With revTPSS in VASP, the band gap, density and volume per atom were calculated for 10 crystals that contain phosphorus. The table collects the results. The column for mean atomic mass comes straight from the formula of each crystal, not from the calculations.

```
crystal,mean atomic mass (u),band gap (eV),density (g/cm³),volume per atom (Å³)
GaIn2Sb2P (I-4m2),95.64,0.000,5.3,29.8
Zn2PBr (P-6m2),60.41,0.000,4.7,21.4
Ca3Ag3As2P (P-62m),69.41,0.000,5.6,20.6
InP (zinc blende),72.90,0.657,4.7,25.9
SrZn2P2 (P-3m1),56.07,0.779,4.6,20.3
AlInP2 (P3m1),50.94,1.522,3.7,23.1
Ti4P2IBr (P-6m2),57.53,0.000,5.5,17.4
P2C (Pa-3),24.65,0.000,3.5,11.7
AlInP2 (P-4m2),50.94,1.582,3.7,23.0
B4AsP3 (Amm2),26.39,1.012,3.6,12.1
```

The largest volume per atom in the table belongs to GaIn2Sb2P, at 29.8 Å³, and the smallest to P2C, at 11.7 Å³. Sorting by volume per atom brings out a trend: the mean atomic mass is mostly higher where the volume per atom is larger, even if not in every case. One exception is AlInP2 (P3m1): its volume per atom is larger than that of Ca3Ag3As2P (23.1 Å³ against 20.6 Å³), yet its mean atomic mass is lower, at 50.94 u against 69.41 u. A mean volume per atom of 25.4 Å³ is found for the 4 crystals that contain indium, and one of 17.2 Å³ for all others.